Here we look at 6 sheets that contain gallium. For each one, the table gives the layer spacing, interlayer binding energy and mean nearest-neighbour distance, calculated with PET-OMAD-S+D3(BJ) using UPET.

| crystal | form | layer spacing (Å) | binding energy of the two layers (J/m²) | mean nearest-neighbour distance (Å) |
|---|---|---|---|---|
| GaS | turned 180°, S over a hollow | 7.423 | 0.4338 | 2.317 |
| GaSe | parallel, Se over a hollow | 7.705 | 0.4691 | 2.428 |
| GaInS2 | turned 180°, S over Ga | 7.716 | 0.4337 | 2.417 |
| GaInSe2 | turned 180°, Se over a hollow | 7.837 | 0.4925 | 2.537 |
| GaInTeSe | turned 180°, Se over a hollow | 7.966 | 0.5162 | 2.610 |
| GaInTe2 | parallel, Te over a hollow | 8.242 | 0.4971 | 2.658 |

Of all the crystals in the table, GaInTe2 has the largest layer spacing, 8.242 Å, and GaS has the smallest, 7.423 Å. Crystals with a larger mean nearest-neighbour distance mostly have a larger layer spacing as well. The trend is not followed by GaSe and GaInS2. The mean nearest-neighbour distance of GaSe is larger (2.428 Å, against 2.417 Å for GaInS2), while the layer spacing of GaSe, at 7.705 Å, is smaller than the 7.716 Å of GaInS2.